Calculated with PBEsol in GPAW, the band gaps of 8 crystals that contain oxygen are collected in the table below. The crystal structures were relaxed beforehand with PBE. The mean atomic mass column is derived from each formula rather than computed.

```
crystal	structure	mean atomic mass (u)	band gap (eV)
MgCo2O4	spinel	29.5	0.7
HfTiSi2O8	I-4m2	34.2	2.5
MgZn3O4	Pm	35.6	1.2
SrCoO3	cubic perovskite	38.9	0.0
GeSn3O8	I-42m	46.4	0.7
Ba2NbSnO6	P4/mmm	58.2	0.0
Ba2SnO4	I4/mmm	65.3	2.4
Hf2TiPb3O9	Cm	78.0	2.7
```

In this table, the band gap and the mean atomic mass show no clear relation. Band gaps calculated with PBEsol are usually smaller than measured ones.